The table lists the minimum direct gaps of 9 crystals of space group R3c, calculated with PBE0 in VASP 6.6.1. Before the calculations reported here, each structure was relaxed using PBEsol. Mean atomic masses are derived from the formulas, not from the calculations.

| crystal | mean atomic mass (u) | minimum direct gap (eV) |
|---|---|---|
| Ag3AsSe3 | 91 | 2.4 |
| Li3BiSe3 | 67 | 3.9 |
| TiZnO3 | 32 | 5.2 |
| Ag3AsS3 | 71 | 3.0 |
| ScInO3 | 42 | 5.2 |
| Li3BiS3 | 47 | 4.3 |
| Au3AsS3 | 109 | 3.0 |
| Cu3AsS3 | 52 | 3.1 |
| ScAlO3 | 24 | 7.6 |

ScAlO3 has the largest minimum direct gap in the table, 7.6 eV. The smallest is that of Ag3AsSe3, 2.4 eV. The table shows a broad inverse relation between minimum direct gap and mean atomic mass: a larger minimum direct gap usually accompanies a lower mean atomic mass. An exception is Li3BiSe3: its minimum direct gap is larger than that of Cu3AsS3 (3.9 eV against 3.1 eV), yet its mean atomic mass is higher (67 u against 52 u).